The calculated volume per atom, density and band gap of a set of crystals of four elements

Using r2SCAN50 in VASP, we calculated the volume per atom, density and band gap of 6 crystals of four elements, and the results are collected in the table below. The mean atomic mass needs no calculation of this kind, as it follows from the formula alone.

| crystal | structure | mean atomic mass (u) | volume per atom (Å³) | density (g/cm³) | band gap (eV) |
|---|---|---|---|---|---|
| CdCu2SnSe4 | I-42m | 84.3 | 24.4 | 5.74 | 3.370 |
| MgHgSn2As4 | I-4 | 95.3 | 26.8 | 5.90 | 2.637 |
| GaHgSbS | R3m | 106.0 | 26.5 | 6.65 | 2.417 |
| KLiTa2O6 | R3 | 50.4 | 12.0 | 6.95 | 7.556 |
| GaHgSbSe | R3m | 117.8 | 27.9 | 7.01 | 2.436 |
| GaHgSbTe | R3m | 129.9 | 30.5 | 7.07 | 2.533 |

A higher mean atomic mass tends to go with a larger volume per atom in this table. The trend is not without exceptions. The mean atomic mass of GaHgSbS is higher than that of MgHgSn2As4, 106.0 u compared with 95.3 u, but the volume per atom of GaHgSbS is smaller: 26.5 Å³ against 26.8 Å³.